I ran PET-MAD-S 1.6 calculations in UPET for 13 crystals of space group P3m1, and the table gives the resulting elastic constant C12, maximum zone-centre phonon frequency without LO shift, Debye temperature and formation energy. These results say nothing about whether all the crystals can be made, and a number of them are purely hypothetical.

```
crystal,C12 (GPa),"max. phonon at Γ, no LO shift (cm⁻¹)",elastic Debye temperature (K),formation energy (eV/atom)
HgPbBi2,34.8,122.0,86.8,0.1552
Pb3TeSeS,26.6,184.1,183.7,-0.6238
NaAgF2,40.4,379.3,197.7,-2.0643
Al2In4Sb5P,33.6,398.6,224.8,-0.2391
HfNbSi,75.6,407.8,287.6,-0.1894
Ga4Sb2AsP,37.1,352.3,295.5,-0.2892
ScIn5N6,110.5,622.8,388.7,-0.4230
Al3AsPN,63.3,690.9,487.4,-0.6220
B4Sb2AsP,69.4,755.9,577.8,0.1299
YScInN3,98.1,611.0,579.9,-1.3710
Y3Sc2InN6,89.2,604.5,616.3,-1.6952
Ta2Nb3VN6,158.8,803.8,693.2,-1.3453
AlB5As2P4,54.8,825.5,735.0,-0.1744
```

The Debye temperature and the maximum zone-centre phonon frequency without LO shift broadly rise together. Crystals with a higher Debye temperature mostly also have a higher maximum zone-centre phonon frequency without LO shift. Compare Y3Sc2InN6 with Al3AsPN. The Debye temperature is 616.3 K for Y3Sc2InN6 and 487.4 K for Al3AsPN, so it is higher for Y3Sc2InN6, yet the maximum zone-centre phonon frequency without LO shift of Y3Sc2InN6, 604.5 cm⁻¹, is lower than the 690.9 cm⁻¹ of Al3AsPN.